## Young's modulus and minimum optical phonon frequency of crystals that contain cobalt from calculation

The table below lists the Young's modulus and minimum optical phonon frequency of 11 crystals that contain cobalt. I calculated all values with PET-OMat-S in UPET.

```
crystal              Young's modulus (GPa)  min. optical phonon at Γ (cm⁻¹)
Co3Ni3Mo2 (Pmmm)                       266                              136
NbAl10Co (R-3)                         138                              101
Mg2Co3Ni3C2 (P4mm)                     216                              112
CoCuGe2 (Pnnm)                         108                               63
CoPtSi2 (Pm)                           217                               70
Al6Co2CuIr3 (P-3m1)                    141                               67
Fe2CoNi4Pd (Pmmm)                      222                              129
Al3CoCuRu (Amm2)                       182                              122
ScCoH2 (Pmmm)                           65                              −44
Fe2CoNi (Cmmm)                         146                              107
MnFeCo (P3m1)                          302                              139
```

The highest minimum optical phonon frequency in the table belongs to MnFeCo, at 139 cm⁻¹, and the lowest to ScCoH2, at −44 cm⁻¹. On the whole, the minimum optical phonon frequency is higher where the Young's modulus is higher, though not in every case. Compare CoPtSi2 with Al3CoCuRu. Although CoPtSi2 has the higher Young's modulus, 217 GPa against 182 GPa, its minimum optical phonon frequency of 70 cm⁻¹ is lower than that of Al3CoCuRu, 122 cm⁻¹. The mean minimum optical phonon frequency is 121 cm⁻¹ for the 4 crystals that contain nickel and 74 cm⁻¹ for all other crystals here. Where you see a negative phonon frequency in the table, read it as an imaginary frequency. It shows that the structure is not stable in this form.